Density of states near the Fermi level and maximum atomic spin moment for a set of films with (001) faces

We have now completed PW91 calculations in FLEUR for 10 films with (001) faces, and the table below gives the resulting density of states near the Fermi level and maximum atomic spin moment for each of them. All calculations start from structures that had previously been relaxed with PBEsol.

```
crystal	crystal structure	film	DOS within 0.2 eV of the Fermi level (states/eV per atom)	max. spin moment of an atom (μB)
Ni(001)	fcc	8.7 Å	1.6	0.744
CoWMo(001)	–	13 Å, Co at the surface	1.1	1.120
Co2PtRh(001)	–	9 Å, Rh at the surface	1.2	1.947
CoPt(001)	–	9 Å, Pt at the surface	1.2	1.966
AlCo2Ru2(001)	–	7 Å, Co at the surface	1.6	1.994
MnAlGe(001)	P4/nmm	17.5 Å	0.5	2.035
FeCo(001)	Cmme	7.9 Å	1.3	2.583
FeCo2Pt(001)	–	9 Å, Fe at the surface	0.9	2.916
MnZn2Se3(001)	–	8 Å, Zn at the surface	0.4	4.008
MnSe(001)	–	8 Å, Mn at the surface	0.4	4.165
```

Of all the entries, MnSe(001) shows the largest maximum atomic spin moment, namely 4.165 μB, and Ni(001) the smallest, namely 0.744 μB. Looking across the table, the maximum atomic spin moment and the density of states near the Fermi level mostly move in opposite directions, so that a larger maximum atomic spin moment usually comes with a lower density of states near the Fermi level.

Against this trend, AlCo2Ru2(001) combines a larger maximum atomic spin moment than CoWMo(001) (1.994 μB versus 1.120 μB) with a density of states near the Fermi level that is higher (1.6 states/eV per atom versus 1.1 states/eV per atom). If we group together the 3 crystals that contain manganese, their mean maximum atomic spin moment comes to 3.403 μB, while the other crystals average 1.896 μB.